We calculated the maximum shift of a host atom and maximum gap near the Fermi level of 12 point defects in crystals that contain selenium with r2SCAN+rVV10, using the unnamed plane-wave code. The results are summarized in the table.

\begin{tabular}{lrrrr}
\hline
crystal & crystal structure & defect & max. shift of a host atom (Å) & max. gap near the Fermi level (eV) \\
\hline
Pb4TeSe3 & Pm-3m & Cu interstitial, cell of 33 atoms & 0.40 & 0.305 \\
Pb6Te2Se3S & C2/m & Pb interstitial, cell of 37 atoms & 1.36 & 0.204 \\
WSeS & P6\_3mc & Se vacancy, cell of 23 atoms & 0.08 & 0.486 \\
Li3AlGa2Se3S3 & Cm & Li vacancy (site 2 of 2), cell of 35 atoms & 0.08 & 1.194 \\
GaCuHg2Se4 & I-42m & Se vacancy, cell of 31 atoms & 0.89 & 0.440 \\
Ga8Se5S3 & P3m1 & Ga interstitial, cell of 49 atoms & 0.29 & 1.324 \\
MgPbTeSe & R3m & Mg interstitial, cell of 29 atoms & 0.51 & 0.636 \\
Zn3Hg2Se5 & R3m & Zn-on-Hg antisite (site 2 of 2), cell of 30 atoms & 0.27 & 0.404 \\
Ge4SnTe4Se & R3m & Se-on-Ge antisite (site 3 of 4), cell of 30 atoms & 0.27 & 0.330 \\
Ga2Se3 & I4\_1md & Se vacancy (3-fold site), cell of 39 atoms & 1.09 & 1.860 \\
Cd2SeS & P-4m2 & S-on-Se antisite, cell of 32 atoms & 0.09 & 1.226 \\
Zn4SeS3 & P3m1 & S vacancy (site 1 of 3), cell of 31 atoms & 0.58 & 1.597 \\
\hline
\end{tabular}

Knowing the maximum shift of a host atom of a crystal here says little about its maximum gap near the Fermi level.